Films that contain mercury: computed mean nearest-neighbour distance and surface energy

We calculated mean nearest-neighbour distance and surface energy for 16 films that contain mercury with PET-MAD-S 1.6 in UPET 0.3.1, and the results are collected in the table below.

| crystal | crystal structure | film | mean nearest-neighbour distance (Å) | surface energy (J/m²) |
|---|---|---|---|---|
| ZnCu2Hg(110) | Pmmm | 8.6 Å | 2.59 | 0.94 |
| LaHg2(11-20) | P6/mmm | 5.0 Å | 3.26 | 0.73 |
| MgHgS2(11-20) | R3m | 6.1 Å | 2.42 | 0.48 |
| CaHgF4(100) | Cmmm | 10.9 Å | 2.24 | 0.40 |
| KHgAs(11-20) | P6_3/mmc | 6.8 Å | 2.81 | 0.38 |
| Zn2HgTe2Se(100) | Imm2 | 6.4 Å | 2.56 | 0.32 |
| MgHg2SeS2(100) | I-4m2 | 4.2 Å | 2.45 | 0.29 |
| CdHgS2(11-20) | P3m1 | 4.1 Å | 2.46 | 0.28 |
| Cd3HgTe3Se(11-20) | R3m | 11.3 Å | 2.74 | 0.25 |
| ZnHg4S5(11-20) | R3m | 8.3 Å | 2.43 | 0.23 |
| HgS(110) | zinc blende | 12.5 Å | 2.49 | 0.23 |
| HgZnTe2(11-20) | P3m1 | 8.9 Å | 2.65 | 0.20 |
| CdHg2Te2S(11-20) | P3m1 | 9.1 Å | 2.65 | 0.18 |
| CaHgI2F2(11-20) | R-3m | 5.9 Å | 2.42 | 0.15 |
| Hg5Te2Se2S(11-20) | R3m | 4.5 Å | 2.61 | 0.15 |
| Hg2AsI(11-20) | R3m | 4.5 Å | 2.58 | 0.08 |

Knowing the mean nearest-neighbour distance of a crystal here tells you little about its surface energy. ZnCu2Hg(110) and Hg5Te2Se2S(11-20) have nearly the same mean nearest-neighbour distance (2.59 Å and 2.61 Å), but their values for surface energy differ clearly: 0.94 J/m² against 0.15 J/m².